In the following table, 8 crystals of space group P-62m that contain antimony are compared by their density, formation energy and lattice parameter a, as calculated with PBEsol in Quantum ESPRESSO 7.5.

| crystal | density (g/cm³) | formation energy (eV/atom) | a (Å) |
|---|---|---|---|
| Sc6FeSb2 | 4.991 | -0.6201 | 7.547 |
| V3Sb2Se3 | 6.763 | -0.1854 | 7.163 |
| Zr6AlCoSb | 6.946 | -0.4817 | 7.832 |
| Zr6InCoSb | 7.536 | -0.4515 | 7.897 |
| Mn2NiPdSb2 | 8.640 | -0.0147 | 6.670 |
| Mn2NiAuSb2 | 9.453 | 0.1958 | 6.872 |
| Mn2NiPtSb2 | 10.030 | 0.0256 | 6.675 |
| Hf6FeSb2 | 12.682 | -0.4916 | 7.671 |

At 0.1958 eV/atom, Mn2NiAuSb2 has the highest formation energy in the table, and Sc6FeSb2, at -0.6201 eV/atom, has the lowest. Across the table, the lattice parameter a is usually smaller where the formation energy is higher.

The tendency does not hold for Zr6InCoSb and Sc6FeSb2: Zr6InCoSb has the higher formation energy of the two, -0.4515 eV/atom against -0.6201 eV/atom, but its lattice parameter a, 7.897 Å, is larger than that of Sc6FeSb2, 7.547 Å. A mean formation energy of 0.0689 eV/atom is found for the 3 crystals that contain nickel, against -0.4461 eV/atom for all others in the table.